Values of ionisation energy, mean nearest-neighbour distance, minimum direct gap and surface energy in films with (100) faces

The table lists the ionisation energy, mean nearest-neighbour distance, minimum direct gap and surface energy of 10 films with (100) faces, calculated with HSE06 in the unnamed code.

| crystal | crystal structure | film | ionisation energy (eV) | mean nearest-neighbour distance (Å) | minimum direct gap (eV) | surface energy (J/m²) |
|---|---|---|---|---|---|---|
| Sr2TiO4(100) | I4/mmm | 5.8 Å | 4.6 | 2.0844 | 3.551 | 1.14 |
| Mg2ZnCdSe4(100) | I-42m | 11.8 Å | 6.7 | 2.4460 | 1.570 | 1.06 |
| Ba2MgAs2(100) | Cmc2_1 | 9.1 Å | 3.5 | 2.8497 | 1.028 | 0.77 |
| SrCu2SiS4(100) | I-42m | 15.3 Å | 5.6 | 2.2845 | 2.526 | 0.37 |
| Cd3Hg2SeS4(100) | I-4m2 | 6.3 Å | 5.9 | 2.5082 | 1.830 | 0.34 |
| Zn4CdTeSe4(100) | Imm2 | 8.2 Å | 6.0 | 2.4607 | 2.429 | 0.29 |
| ZnCd4Te4Se(100) | I-4m2 | 6.7 Å | 5.7 | 2.6979 | 2.061 | 0.27 |
| BiVO4(100) | I4_1/amd | 7.3 Å | 8.2 | 1.7775 | 4.468 | 0.26 |
| MgAg2GeTe4(100) | I-42m | 6.3 Å | 5.9 | 2.6445 | 2.205 | 0.15 |
| Ag2SnSeS2(100) | Cmc2_1 | 6.1 Å | 6.4 | 2.4096 | 2.882 | 0.14 |

The minimum direct gap ranges from 1.028 eV for Ba2MgAs2(100) to 4.468 eV for BiVO4(100). In most pairs of crystals, the one whose minimum direct gap is larger has the smaller mean nearest-neighbour distance. MgAg2GeTe4(100) has a larger minimum direct gap than Mg2ZnCdSe4(100) (2.205 eV against 1.570 eV), yet its mean nearest-neighbour distance is larger, at 2.6445 Å against 2.4460 Å. The 3 crystals that contain magnesium have a mean minimum direct gap of 1.601 eV. For the others, the mean is 2.821 eV.